Mean nearest-neighbour distance, density and maximum zone-centre phonon frequency without LO shift computed for crystals that contain arsenic

This table lists the mean nearest-neighbour distance, density and maximum zone-centre phonon frequency without LO shift of 7 crystals that contain arsenic, calculated with PBEsol in the unnamed code. The mean atomic mass is not a calculated result. It follows directly from the chemical formula.

| crystal | mean nearest-neighbour distance (Å) | density (g/cm³) | mean atomic mass (u) | max. phonon at Γ, no LO shift (cm⁻¹) |
|---|---|---|---|---|
| TaWAs2 (Pmm2) | 2.5647 | 13.0 | 128.66 | 272.23 |
| In4SbAs3 (Amm2) | 2.6576 | 5.6 | 100.73 | 210.54 |
| FeAsI (Pmn2_1) | 2.4052 | 7.6 | 85.89 | 287.33 |
| AlGa2InAs4 (Amm2) | 2.4737 | 5.0 | 72.62 | 348.23 |
| NiAsP (Pca2_1) | 2.2727 | 6.4 | 54.86 | 382.10 |
| Al4SbAs2P (Cm) | 2.4372 | 3.6 | 51.31 | 409.68 |
| Ca4As2S (P3m1) | 2.7250 | 2.3 | 48.89 | 308.04 |

A higher mean atomic mass goes, for most of the crystals, with a higher density. One case that departs from this is In4SbAs3, whose mean atomic mass of 100.73 u exceeds the 85.89 u of FeAsI, while its density of 5.6 g/cm³ is lower than the 7.6 g/cm³ of FeAsI. The volume per atom of In4SbAs3 is 29.8 Å³, compared with 18.7 Å³ for FeAsI. This difference outweighs the heavier atoms of In4SbAs3, which is why In4SbAs3 is the less dense crystal. The density ranges from 2.3 g/cm³ for Ca4As2S to 13.0 g/cm³ for TaWAs2.